Calculated band gap and ionisation energy of films that contain cadmium

This table gives band gap and ionisation energy for 9 films that contain cadmium. The values are not measured. They were calculated with PBE, using VASP.

| crystal | crystal structure | film | band gap (eV) | ionisation energy (eV) |
|---|---|---|---|---|
| Zn2Cd3S5(010) | Cm | 4.0 Å | 2.31 | 6.025 |
| Zn4CdSeS4(11-20) | R3m | 5.9 Å | 2.20 | 6.011 |
| ZnCdTeSe(11-20) | P3m1 | 4.4 Å | 2.32 | 5.785 |
| MgCd2Te3(11-20) | P3m1 | 4.7 Å | 2.20 | 5.587 |
| MgCdTe2(11-20) | R3m | 9.3 Å | 1.85 | 5.585 |
| CdTe(110) | – | 9 Å, Te at the surface | 1.37 | 5.297 |
| ZnCdHgTe3(010) | Imm2 | 9.2 Å | 1.06 | 5.129 |
| HgCdTe2(11-20) | R3m | 7.1 Å | 0.99 | 5.118 |
| CdSnSbP(11-20) | R3m | 4.4 Å | 0.93 | 5.085 |

Among these crystals, the ionisation energy ranges from 5.085 eV for CdSnSbP(11-20) to 6.025 eV for Zn2Cd3S5(010). The ionisation energy and the band gap tend to rise together: a higher ionisation energy usually goes with a larger band gap. Zn2Cd3S5(010) and ZnCdTeSe(11-20) do not follow this tendency. Zn2Cd3S5(010) has the higher ionisation energy (6.025 eV against 5.785 eV), but its band gap is smaller (2.31 eV against 2.32 eV).